The band gap, effective electron mass and effective hole mass given here for 8 crystals that contain selenium were obtained by calculation, using rSCAN as implemented in GPAW 26.7.0. The crystal structures had been relaxed with r2SCAN before these calculations were made. Unlike the other columns, the mean atomic mass was not calculated but taken from the formula of each crystal.

\begin{tabular}{lrrrrr}
\hline
crystal & structure & band gap (eV) & mean atomic mass (u) & electron mass (mₑ) & hole mass (mₑ) \\
\hline
Zn7HgTe7Se & Pm & 1.0 & 102 & 0.125 & 0.270 \\
LiScSe2 & I4\_1/amd & 1.2 & 52 & 0.441 & 0.398 \\
Zn6TeSe3S2 & Pm & 1.4 & 68 & 0.147 & 0.341 \\
Al2GeSe & I-42d & 1.5 & 51 & 0.336 & 0.528 \\
Ga2CdSe4 & I-4 & 1.9 & 81 & 0.165 & 0.362 \\
Mg2ZnCdSe4 & Cm & 2.0 & 68 & 0.154 & 0.390 \\
TaCu3SeS3 & R3m & 2.0 & 68 & 1.166 & 0.752 \\
Cs3AuSe & P6\_3/mmc & 2.0 & 135 & 0.586 & 3.083 \\
\hline
\end{tabular}

In most cases, a crystal whose band gap is larger also has an effective hole mass that is larger, although there are exceptions. Not every pair follows the trend. Ga2CdSe4, whose band gap is larger than that of LiScSe2 (1.9 eV versus 1.2 eV), has an effective hole mass of 0.362 mₑ, which is smaller than the 0.398 mₑ found for LiScSe2.